We calculated the mean nearest-neighbour distance, effective hole mass and formation energy of 12 crystals that contain sulfur with PBEsol in VASP. The results are collected in the table.

```
crystal     structure  mean nearest-neighbour distance (Å)  hole mass (mₑ)  formation energy (eV/atom)
AuCSN          P6_3mc                                 1.51             0.6                      0.4515
Cu3AgSb4S8         Pm                                 2.35             1.3                     −0.2695
WS3              Cmce                                 2.20             0.4                     −0.3424
Al2Hg3S6           R3                                 2.34             0.6                     −0.5556
NaBiSeS        I4_1md                                 2.82             0.1                     −0.7154
HfMnCu2S4       I-42m                                 2.30             0.6                     −0.7367
MgCd2Se2S        P2_1                                 2.51             0.4                     −0.8084
CaZnHgS3         P3m1                                 2.46             0.5                     −0.8800
Na2CdS2          Ibam                                 2.62             0.6                     −0.8841
Mg2HgSe2S       I-4m2                                 2.53             0.3                     −0.9221
ZrTiS4            I-4                                 2.28             2.0                     −1.1192
Cd2SeSO8         Amm2                                 1.68             1.6                     −1.1889
```

A plot of the formation energy against the effective hole mass would show no clear trend for this set. A mean formation energy of −0.9605 eV/atom is found for the 3 crystals that contain cadmium, against −0.5655 eV/atom for the remaining ones.